## Worked example: the shear modulus, Poisson's ratio and lattice parameter c of crystals of space group P4/nmm that contain lead

The table below lists the shear modulus, Poisson's ratio and lattice parameter c of 6 crystals of space group P4/nmm that contain lead. All values were calculated with PET-OMat-S in UPET.

| crystal | shear modulus (GPa) | Poisson's ratio | c (Å) |
|---|---|---|---|
| NaPbSb | 2.7 | 0.440 | 7.95 |
| ZrCuPb2 | 13.3 | 0.418 | 9.25 |
| AgPb | 14.5 | 0.367 | 8.42 |
| ThPb2 | 17.2 | 0.366 | 8.75 |
| SrTiBePb2 | 21.7 | 0.310 | 11.73 |
| CaMnPb | 23.9 | 0.254 | 7.47 |

If we sort the crystals by shear modulus, we obtain exactly the reverse of their order by Poisson's ratio, without exception.